### Crystals of three elements and their volume per atom, minimum optical phonon frequency and Poisson's ratio

For 8 crystals of three elements, the volume per atom, minimum optical phonon frequency and Poisson's ratio were calculated with PBE+D3. The program used was CP2K 2026.2. The table below shows the results.

\begin{tabular}{lrrrr}
\hline
crystal & structure & volume per atom (Å³) & min. optical phonon at Γ (cm⁻¹) & Poisson's ratio \\
\hline
Al2TeSe2 & R-3m & 23.62 & -41.0 & 0.2557 \\
BiSb3S6 & R3m & 24.88 & 19.7 & 0.2237 \\
Cd2TeS & P3m1 & 30.24 & 21.8 & 0.3900 \\
GaGeSn2 & Cm & 23.60 & 53.0 & 0.3428 \\
LuBiO3 & P3m1 & 14.41 & 74.2 & 0.4069 \\
GaInS2 & R3m & 24.19 & 75.9 & 0.2360 \\
Al2AsP & R3m & 21.87 & 89.9 & 0.2570 \\
GaBP2 & R3m & 15.86 & 142.4 & 0.1960 \\
\hline
\end{tabular}

The Poisson's ratio is highest for LuBiO3, at 0.4069, and lowest for GaBP2, at 0.1960. The Poisson's ratio does not follow the minimum optical phonon frequency in any clear way for these crystals.

When a phonon frequency in the table is negative, read it as imaginary. A structure with imaginary frequencies is not stable in the form in which it was computed.